**Films with (001) faces that contain oxygen: electron affinity, surface energy and minimum direct gap**

We ran r2SCAN calculations in VASP 6.6.1 on 13 films with (001) faces that contain oxygen, and what you see in the table are the resulting electron affinity, surface energy and minimum direct gap.

```json
[
  {"crystal": "ScTaO4(001)", "crystal structure": "P2_1", "film": "10.3 Å", "electron affinity (eV)": 0.957, "surface energy (J/m²)": 1.9, "minimum direct gap (eV)": 3.8},
  {"crystal": "BiPO4(001)", "crystal structure": "Cmcm", "film": "14.4 Å", "electron affinity (eV)": 3.114, "surface energy (J/m²)": 0.4, "minimum direct gap (eV)": 4.4},
  {"crystal": "ZrTiO4(001)", "crystal structure": "C2/m", "film": "7.2 Å", "electron affinity (eV)": 3.121, "surface energy (J/m²)": 1.5, "minimum direct gap (eV)": 3.5},
  {"crystal": "SiO2(001)", "crystal structure": "C2/c", "film": "3.4 Å", "electron affinity (eV)": 3.129, "surface energy (J/m²)": 1.0, "minimum direct gap (eV)": 5.7},
  {"crystal": "ZrGeO4(001)", "crystal structure": "I4_1/a", "film": "5.3 Å", "electron affinity (eV)": 3.411, "surface energy (J/m²)": 1.1, "minimum direct gap (eV)": 4.4},
  {"crystal": "MgGeO2(001)", "crystal structure": "Pnma", "film": "15.1 Å", "electron affinity (eV)": 3.625, "surface energy (J/m²)": 0.5, "minimum direct gap (eV)": 1.9},
  {"crystal": "TaNO(001)", "crystal structure": "C2/m", "film": "19.2 Å", "electron affinity (eV)": 4.202, "surface energy (J/m²)": 1.2, "minimum direct gap (eV)": 2.2},
  {"crystal": "TiO2(001)", "crystal structure": "C2/m", "film": "12.5 Å", "electron affinity (eV)": 4.267, "surface energy (J/m²)": 0.6, "minimum direct gap (eV)": 3.3},
  {"crystal": "LiInSi2O6(001)", "crystal structure": "C2/c", "film": "5.1 Å", "electron affinity (eV)": 4.397, "surface energy (J/m²)": 1.4, "minimum direct gap (eV)": 1.8},
  {"crystal": "SnO2(001)", "crystal structure": "Fd-3m", "film": "4.5 Å", "electron affinity (eV)": 4.819, "surface energy (J/m²)": 1.0, "minimum direct gap (eV)": 1.8},
  {"crystal": "BiVO4(001)", "crystal structure": "I4_1/a", "film": "11.6 Å", "electron affinity (eV)": 5.038, "surface energy (J/m²)": 0.5, "minimum direct gap (eV)": 2.5},
  {"crystal": "Ga2O3(001)", "crystal structure": "C2/m", "film": "5.6 Å", "electron affinity (eV)": 5.051, "surface energy (J/m²)": 1.0, "minimum direct gap (eV)": 2.0},
  {"crystal": "TaVO5(001)", "crystal structure": "P2_1/m", "film": "12.4 Å", "electron affinity (eV)": 5.360, "surface energy (J/m²)": 0.7, "minimum direct gap (eV)": 1.0}
]
```

The minimum direct gap spans from 1.0 eV for TaVO5(001) up to 5.7 eV for SiO2(001). There's a tendency here in the other direction. Where the electron affinity is larger, the minimum direct gap is usually smaller.

Not every crystal fits, though. SiO2(001) has an electron affinity of 3.129 eV against 0.957 eV for ScTaO4(001), but its minimum direct gap, at 5.7 eV, is larger than the 3.8 eV of ScTaO4(001). For ZrTiO4(001) and SiO2(001) the electron affinity hardly differs (3.121 eV and 3.129 eV), while the minimum direct gap clearly does (3.5 eV and 5.7 eV).